## Comparing formation energy, lattice parameter c and refractive index across crystals of space group P312

This table lists the formation energy, lattice parameter c and refractive index of 6 crystals of space group P312. The values were calculated with PBEsol in the unnamed plane-wave code.

| crystal | formation energy (eV/atom) | c (Å) | long-wavelength refractive index |
|---|---|---|---|
| SrBiSbO6 | -1.6854 | 5.351 | 2.01 |
| SrPtTeO6 | -1.4975 | 5.365 | 2.12 |
| CaBiAsO6 | -1.6092 | 5.015 | 2.09 |
| SrBiAsO6 | -1.6216 | 5.353 | 2.05 |
| BaBiAsO6 | -1.6176 | 5.730 | 2.05 |
| MgSnPbBr6 | -1.1303 | 6.298 | 2.29 |

MgSnPbBr6 has a refractive index of 2.29. This is the highest refractive index in the table. SrBiSbO6 has the lowest refractive index, at 2.01. In most cases, a higher formation energy goes with a higher refractive index. The mean refractive index differs between two groups. It is 2.06 for the 3 crystals that contain strontium. It is 2.14 for the others.